Single layers and their calculated minimum direct gap and energy above the bulk

The following table gives minimum direct gap and energy above the bulk for 11 single layers. The values were obtained from r2SCAN+rVV10 calculations performed with VASP.

```
crystal      minimum direct gap (eV)  energy above the bulk (J/m²)
CdI2                            3.10                          0.19
BiTeI                           2.22                          0.23
InSe                            2.12                          0.24
PbIF                            3.13                          0.25
SnS2                            2.21                          0.26
MgPbO2                          2.57                          0.26
GeSn2Se3S3                      0.88                          0.28
BiSb5Te6Se3                     1.05                          0.30
Bi2BrClO2                       3.58                          0.36
ScSbSe3                         1.60                          0.36
SiC                             2.90                          0.40
```

For these crystals, minimum direct gap and energy above the bulk vary largely independently of one another.